**Crystals that contain boron: electronic permittivity, volume per atom and effective hole mass**

This table covers 15 crystals that contain boron. The columns give electronic permittivity, volume per atom and effective hole mass, calculated with r2SCAN in the unnamed plane-wave code.

\begin{tabular}{lrrrr}
\hline
crystal & structure & electronic relative permittivity & volume per atom (Å³) & hole mass (mₑ) \\
\hline
GaBP2 & Cm & 9.7 & 15.515 & 0.319 \\
Ca2LiMg2B3N6 & Fmmm & 4.2 & 11.305 & 0.819 \\
BSb & zinc blende & 10.8 & 18.072 & 0.194 \\
Ga2BP3 & Cmc2\_1 & 9.7 & 16.948 & 0.306 \\
BAs & zinc blende & 9.3 & 13.685 & 0.219 \\
AlGa3InBP6 & P1 & 9.5 & 19.405 & 0.274 \\
Al2BN3 & P6\_3mc & 4.5 & 8.977 & 0.828 \\
ScAlB2N4 & Pm & 5.6 & 8.826 & 1.306 \\
YGa2BN4 & P3m1 & 6.6 & 11.592 & 0.758 \\
BSbO4 & I4\_1/amd & 4.2 & 8.984 & 1.758 \\
Al2GaB3N6 & P3m1 & 4.8 & 8.329 & 0.708 \\
BP & zinc blende & 8.7 & 11.670 & 0.265 \\
AlGaBN3 & P3m1 & 4.8 & 9.269 & 0.565 \\
ScBN2 & Pmc2\_1 & 6.7 & 9.661 & 0.744 \\
GaAg2BSe3S & P1 & 7.6 & 21.014 & 0.760 \\
\hline
\end{tabular}

Sorted by effective hole mass, the crystals show a mostly falling electronic permittivity. A crystal with a larger effective hole mass usually has a lower electronic permittivity. GaAg2BSe3S does not follow this. Its effective hole mass is larger than that of AlGaBN3, 0.760 mₑ against 0.565 mₑ. Yet its electronic permittivity is higher: 7.6 against 4.8. For the 4 crystals that contain phosphorus, the effective hole mass averages 0.291 mₑ. For the remaining crystals it averages 0.787 mₑ. In the series BP 0.265 mₑ, BAs 0.219 mₑ, BSb 0.194 mₑ, one element changes down its group. The effective hole mass falls at every step.